### Table of crystals of space group Pm-3m with their volume per atom and density

For 9 crystals of space group Pm-3m, the table gives volume per atom and density. Everything in it was computed with OFR2 in VASP. The mean atomic mass column comes straight from the formula, not from the calculations.

| crystal | mean atomic mass (u) | volume per atom (Å³) | density (g/cm³) |
|---|---|---|---|
| Ba3GaO | 99.54 | 30.80 | 5.367 |
| Sr3GaO | 69.72 | 26.31 | 4.400 |
| Al4Sb3As | 68.52 | 21.96 | 5.181 |
| Ca3SnO | 50.99 | 21.88 | 3.869 |
| Ca3GaO | 41.19 | 21.30 | 3.211 |
| Cd3SnO | 94.39 | 19.95 | 7.858 |
| Sr3CaO4 | 45.87 | 16.20 | 4.703 |
| SrCa3O4 | 33.98 | 14.53 | 3.884 |
| Ni3PtSi8 | 49.65 | 13.79 | 5.978 |

Broadly, the crystals with a larger volume per atom are the ones with a higher mean atomic mass, though there are exceptions. It doesn't hold for Al4Sb3As and Cd3SnO. With 21.96 Å³ against 19.95 Å³, Al4Sb3As has the larger volume per atom of the two, yet its mean atomic mass (68.52 u) is lower than that of Cd3SnO (94.39 u). Averaged over the 3 crystals that contain gallium, the volume per atom is 26.14 Å³, compared with 18.05 Å³ for the others.